What follows is a table of 8 crystals of space group P-6m2 that contain sulfur. The density, maximum zone-centre phonon frequency without LO shift, minimum optical phonon frequency and formation energy given for each were calculated in SevenNet 0.13.0 with SevenNet-0.

```
crystal     density (g/cm³)  max. phonon at Γ, no LO shift (cm⁻¹)  min. optical phonon at Γ (cm⁻¹)  formation energy (eV/atom)
K2VCS                   2.5                                 508.7                           -54.83                       0.306
Y2BeP2S                 3.1                                 805.6                            30.34                      -1.072
BeGa2P2S                3.4                                 880.2                          -100.20                      -0.090
AlGaIn2S6               4.0                                 383.8                           -66.02                      -0.616
NiCu2S3                 4.7                                 381.9                          -102.27                      -0.193
VIn2CS                  5.7                                 488.6                          -146.11                       0.266
MgPbSeS                 5.9                                 308.1                            26.40                      -0.842
HgPb5Se2S4              6.2                                 242.8                            12.43                      -0.387
```

Of all the crystals in the table, K2VCS has the highest formation energy, 0.306 eV/atom, and Y2BeP2S the lowest, -1.072 eV/atom. As a broad tendency, the crystals with the higher formation energy are those with the lower minimum optical phonon frequency, but the tendency admits exceptions. The tendency does not hold for K2VCS and NiCu2S3. Here the crystal with the higher formation energy, K2VCS (0.306 eV/atom against -0.193 eV/atom), has the higher minimum optical phonon frequency: -54.83 cm⁻¹ against -102.27 cm⁻¹.

Where a frequency in the table carries a minus sign, the frequency is in fact imaginary. This indicates that the crystal is not stable in the structure used for the calculation.